**Crystals that contain selenium: band gaps**

This section reports the band gaps of 9 crystals that contain selenium. The values were computed at the r2SCAN+rVV10 level using VASP 6.6.1. The structures were not relaxed at the level used here. They were relaxed beforehand with PBEsol. Mean atomic masses are taken from the formula of each crystal.

| crystal | structure | mean atomic mass (u) | band gap (eV) |
|---|---|---|---|
| Li2Se | antifluorite | 31 | 3.39 |
| VSeO | Pmn2_1 | 49 | 0.00 |
| LiGaSe2 | P-4m2 | 59 | 1.76 |
| Cd3Hg4Se3S4 | R3m | 107 | 0.00 |
| TlCu2Se2 | I4/mmm | 98 | 0.00 |
| WSe3 | P4/mbm | 105 | 0.35 |
| TaTl3Se4 | I-43m | 139 | 2.34 |
| MgZnSe2 | R-3m | 62 | 0.85 |
| Sc2GeTe2Se2 | I-4m2 | 82 | 0.24 |

No clear trend connects the mean atomic mass with the band gap here.